**Calculated shear modulus, Poisson's ratio and longitudinal speed of sound for crystals of two elements**

This page collects calculated values of shear modulus, Poisson's ratio and longitudinal speed of sound for 12 crystals of two elements. All calculations were carried out in VASP with PBE.

\begin{tabular}{lrrr}
\hline
crystal & shear modulus (GPa) & Poisson's ratio & longitudinal speed of sound (km/s) \\
\hline
HgO (wurtzite) & 7.4 & 0.4509 & 2.933 \\
CaCl2 (Pnnm) & 12.1 & 0.2713 & 4.266 \\
CdAu (WC type) & 16.9 & 0.4017 & 2.805 \\
Ag3Sn (Cu3Au type) & 20.4 & 0.3811 & 3.353 \\
LaSb (rock salt) & 29.2 & 0.2640 & 3.845 \\
GaAs (Pa-3) & 40.0 & 0.2201 & 4.511 \\
SnO2 (I4\_1/amd) & 48.3 & 0.3463 & 5.911 \\
NiPd3 (Cu3Au type) & 56.5 & 0.3499 & 4.729 \\
PtSi (Pnma) & 69.0 & 0.3276 & 4.684 \\
FeNi (P4/mmm) & 88.4 & 0.2944 & 6.006 \\
Be5Pd (F-43m) & 128.0 & 0.1623 & 8.236 \\
HfIr3 (Cu3Au type) & 157.1 & 0.2646 & 4.937 \\
\hline
\end{tabular}

The shear moduli and longitudinal speeds of sound broadly follow each other: where the shear modulus is higher, the longitudinal speed of sound is mostly higher too. The trend does not hold for Ag3Sn and CaCl2. Although the shear modulus of Ag3Sn is higher (20.4 GPa compared with 12.1 GPa), its longitudinal speed of sound of 3.353 km/s is lower than the 4.266 km/s of CaCl2. The highest longitudinal speed of sound in the table belongs to Be5Pd (8.236 km/s), and the lowest to CdAu (2.805 km/s).